## Computed electron affinity and layer spacing for sheets that contain molybdenum

The table reports electron affinity and layer spacing for 10 sheets that contain molybdenum. These values were not measured but calculated, with rev-vdW-DF2 in Quantum ESPRESSO.

| crystal | form | electron affinity (eV) | layer spacing (Å) |
|---|---|---|---|
| MoBr2O2 | 2 layers | 5.889 | 7.579 |
| MoO3 | 2 layers | 6.912 | 7.189 |
| MoTe2 | 4 layers | 4.195 | 7.096 |
| WMoTe4 | 2 layers | 3.968 | 7.062 |
| Mo2Te3Se | 2 layers | 3.963 | 6.979 |
| WMoSe4 | 2 layers | 4.071 | 6.564 |
| MoSe2 | 5 layers | 4.337 | 6.545 |
| MoS2 | 3 layers | 4.534 | 6.194 |
| WMoS4 | 2 layers | 4.402 | 6.180 |
| MoSiH4N2 | 2 layers | 4.753 | 4.591 |

Values of the electron affinity range from 3.963 eV for Mo2Te3Se to 6.912 eV for MoO3. No clear relation between electron affinity and layer spacing is apparent in this table. Averaged over the 3 crystals that contain tellurium, the electron affinity is 4.042 eV. For the other crystals, the average is 4.985 eV.